Table of distance to the site's neighbours and change in volume per atom for point defects in crystals that contain silicon

The table lists 15 point defects in crystals that contain silicon. For each, it gives the distance to the site's neighbours and change in volume per atom. All values were calculated with PBE in CP2K.

```
crystal     crystal structure                                                                defect  mean distance to neighbours (Å)  change in volume (%)
TiNbSi2Ge2                 C2                                                                 25% W                            2.740                -0.993
Ni3PtSi4                 P4mm                                                              16.7% Co                            2.522                -0.803
MoSi4C5                   R3m                                                               6.67% N                            2.031                -0.138
Si2Ge                   P-3m1  Co-doped, −1.2% biaxial strain in the (0001) plane, cell of 54 atoms                            2.230                -0.029
Si3Ge5                   P3m1                                            Al-doped, cell of 32 atoms                            2.454                 0.221
Si                       Ia-3                                                              1.56% As                            2.470                 0.232
Si6Ge5Sn                 P3m1                                                              5.56% Ga                            2.465                 0.257
SiGe3                      Cm                                            Al-doped, cell of 24 atoms                            2.460                 0.501
SiGe2Sn                  P3m1                                                                25% Sb                            2.676                 0.639
PdPtSi2                Pmc2_1                     6.25% As, +2.4% biaxial strain in the (010) plane                            2.704                 0.678
Si2GeSn                   R3m                                            Bi-doped, cell of 28 atoms                            2.720                 0.909
V3Si                    Pm-3n                                                                25% Zn                            2.693                 1.314
Si4Ge7Sn                 P3m1                                            As-doped, cell of 36 atoms                            2.564                 1.353
PtSi                     Pnma                                                              12.5% Ge                            2.691                 1.396
SiGe5N8                    Pm                                                                10% Ce                            2.141                 4.794
```

Among these crystals, TiNbSi2Ge2 with 25% W has the largest distance to the site's neighbours. MoSi4C5 with 6.67% N has the smallest one. Sort the crystals by change in volume per atom. The distance to the site's neighbours then shows no clear order.